We tabulate the elastic constant C33, density, formation energy and elastic constant C13 for 7 crystals of space group P3m1. Every entry was calculated. The method is PBE+D3(BJ), and the program is the unnamed code.

```
crystal      C33 (GPa)  density (g/cm³)  formation energy (eV/atom)  C13 (GPa)
ReWTeS3          68.11            8.831                      −0.529      19.39
SiSeS            37.17            3.989                      −0.518       8.70
PtW3Se6S2        61.58            9.186                      −0.464      17.16
In4TeSe2S        34.60            5.390                      −0.434      13.71
Ga3InTe2Se2      33.47            5.414                      −0.370      13.61
Sn2TeSeS2        31.43            5.559                      −0.343      17.66
Ge2SeS3          32.87            4.413                      −0.296      14.42
```

Crystals with a higher elastic constant C13 mostly have a higher density as well. This is a tendency, not a strict rule. Ge2SeS3 and Ga3InTe2Se2 go against this tendency. Ge2SeS3 has the higher elastic constant C13, 14.42 GPa against 13.61 GPa. Yet its density is lower, 4.413 g/cm³ against 5.414 g/cm³.